# Calculated Fermi velocity and density of states near the Fermi level of crystals that contain cobalt

The Fermi velocity and density of states near the Fermi level of 9 crystals that contain cobalt were computed with SIESTA, using PBEsol, and are shown in the following table. The crystal structures had been relaxed with r2SCAN before these calculations. The mean atomic mass in the table is not a result of the calculations. It follows directly from the formula.

| crystal | mean Fermi velocity (×10⁵ m/s) | DOS within 0.2 eV of the Fermi level (states/eV per atom) | mean atomic mass (u) |
|---|---|---|---|
| MnInCo2 (Heusler) | 1.935 | 1.076 | 72 |
| CoCu2Sn (P-6m2) | 2.027 | 1.416 | 76 |
| TiAl2Co (R3m) | 2.229 | 0.986 | 40 |
| TiTaCoRu (P4mm) | 2.861 | 0.828 | 97 |
| AlCoCuW (P4mm) | 3.525 | 0.581 | 83 |
| Al2CoNi (P4/mmm) | 3.839 | 0.574 | 43 |
| MnCo2Pb (Heusler) | 4.617 | 0.443 | 95 |
| MnCo2Sn (Heusler) | 5.000 | 0.362 | 73 |
| CoPtO2 (R-3m) | 5.126 | 0.228 | 72 |

There is a tendency for the Fermi velocity to be lower when the density of states near the Fermi level is higher. One exception is CoCu2Sn. Its density of states near the Fermi level is higher than that of MnInCo2 (1.416 states/eV per atom against 1.076 states/eV per atom), and still its Fermi velocity, at 2.027 ×10⁵ m/s, is higher than that of MnInCo2, at 1.935 ×10⁵ m/s. The highest Fermi velocity in the table belongs to CoPtO2, at 5.126 ×10⁵ m/s. The lowest belongs to MnInCo2, at 1.935 ×10⁵ m/s.